You'll find 15 point defects in crystals that contain ruthenium listed below together with their defect formation energy and density of states near the Fermi level, each calculated with PBE using CP2K 2026.2.

| crystal | crystal structure | defect | defect formation energy (eV) | DOS within 0.4 eV of the Fermi level (states/eV per atom) |
|---|---|---|---|---|
| GaRu3 | P6_3/mmc | Ga-on-Ru antisite, cell of 24 atoms | -0.381 | 1.318 |
| NiRuGe4 | R-3m | Ru-on-Ni antisite, cell of 24 atoms | 0.460 | 0.525 |
| Al4CuRu | R-3m | Cu-on-Ru antisite, cell of 24 atoms | 0.479 | 0.397 |
| AlCuRu | Fmmm | Cu vacancy, cell of 23 atoms | 0.528 | 0.652 |
| Al8CoCuRu2 | P4/mmm | Cu-on-Al antisite, cell of 24 atoms | 0.553 | 0.387 |
| TiTaRu2 | P4/mmm | Ta vacancy, cell of 31 atoms | 1.000 | 0.480 |
| RuBiO3 | R3c | Ru-on-Bi antisite, cell of 30 atoms | 1.342 | 0.605 |
| Pt3Ru5 | Pmm2 | Ru vacancy (site 4 of 5), cell of 31 atoms | 1.729 | 1.193 |
| Ti2TaAl8Ru | Amm2 | Al vacancy (next to 6 Al, 2 Ru, 1 Ta and 3 Ti), cell of 35 atoms | 1.825 | 0.525 |
| RuO2 | P4_2/mnm | O vacancy, cell of 23 atoms | 2.017 | 0.717 |
| NbRu3 | Cu3Au type | Ru vacancy, cell of 31 atoms | 2.082 | 1.111 |
| NbRu3O8 | Cmmm | Ru vacancy (site 1 of 2), cell of 23 atoms | 2.405 | 0.554 |
| AlGa5Ru6 | Pmmm | Ga vacancy (site 2 of 3), cell of 23 atoms | 3.042 | 1.003 |
| CaRu2Ge2 | I4/mmm | Ge vacancy, cell of 24 atoms | 3.470 | 0.670 |
| TiIr2RuO8 | Cmm2 | N interstitial, cell of 25 atoms | 3.814 | 0.449 |

The defect formation energy and the density of states near the Fermi level seem to vary quite independently of each other in these crystals. The 3 crystals that contain copper have a mean defect formation energy of 0.520 eV, compared with 1.900 eV for the rest. All defects here are neutral, with energies given for exchange of atoms with the pure elements.